**Computed values of mean nearest-neighbour distance, Fermi velocity and density of states near the Fermi level for crystals with the half-Heusler structure**

Calculations with PBEsol in VASP give the mean nearest-neighbour distance, Fermi velocity and density of states near the Fermi level listed below for 6 crystals with the half-Heusler structure.

| crystal | mean nearest-neighbour distance (Å) | mean Fermi velocity (×10⁵ m/s) | DOS within 0.2 eV of the Fermi level (states/eV per atom) |
|---|---|---|---|
| NiSiC | 2.1669 | 4.88 | 0.284 |
| ErCuSn | 2.7694 | 0.70 | 2.652 |
| ErHgSn | 2.9643 | 0.71 | 2.929 |
| ZnNiSb | 2.5357 | 8.61 | 0.370 |
| HgPtSn | 2.7751 | 9.01 | 0.458 |
| TiAlCo | 2.5015 | 3.14 | 1.177 |

The mean nearest-neighbour distance ranges from 2.1669 Å for NiSiC to 2.9643 Å for ErHgSn. Crystals with a larger mean nearest-neighbour distance tend to have a higher density of states near the Fermi level as well. The tendency does not hold for every pair. For ZnNiSb, the mean nearest-neighbour distance is larger than for TiAlCo (2.5357 Å and 2.5015 Å), but the density of states near the Fermi level is lower (0.370 states/eV per atom and 1.177 states/eV per atom).